Results for films that contain titanium: surface energy and work function

Each of the 10 films that contain titanium in the table was calculated with PBE in CP2K 2026.2, and the table gives the resulting surface energy and work function.

```json
[
  {"crystal": "TiCoSi(100)", "crystal structure": "Pnma", "film": "9.2 Å", "surface energy (J/m²)": 2.7, "work function (eV)": 4.85},
  {"crystal": "TiTaRu2(100)", "crystal structure": "Pmma", "film": "4.4 Å", "surface energy (J/m²)": 2.2, "work function (eV)": 4.35},
  {"crystal": "TiSi2(100)", "crystal structure": "Fddd", "film": "6.0 Å", "surface energy (J/m²)": 2.1, "work function (eV)": 4.04},
  {"crystal": "Ti2SnC(11-20)", "crystal structure": "P6_3/mmc", "film": "4.8 Å", "surface energy (J/m²)": 2.0, "work function (eV)": 3.35},
  {"crystal": "Hf2TiN3(110)", "crystal structure": "I4/mmm", "film": "6.7 Å", "surface energy (J/m²)": 1.6, "work function (eV)": 2.39},
  {"crystal": "TiTaNbC3(110)", "crystal structure": "I4mm", "film": "8.9 Å", "surface energy (J/m²)": 1.5, "work function (eV)": 3.85},
  {"crystal": "HfTiN2(110)", "crystal structure": "P4/mmm", "film": "10.9 Å", "surface energy (J/m²)": 1.3, "work function (eV)": 2.47},
  {"crystal": "Ti2O3(100)", "crystal structure": "Pnma", "film": "15.8 Å", "surface energy (J/m²)": 1.3, "work function (eV)": 4.80},
  {"crystal": "TiSe(001)", "crystal structure": "Pnma", "film": "12.3 Å", "surface energy (J/m²)": 1.1, "work function (eV)": 4.05},
  {"crystal": "TiIrSi2(100)", "crystal structure": "P2_1/m", "film": "9.2 Å", "surface energy (J/m²)": 1.1, "work function (eV)": 4.12}
]
```

Sorting the crystals by surface energy does not bring any clear order into their work functions.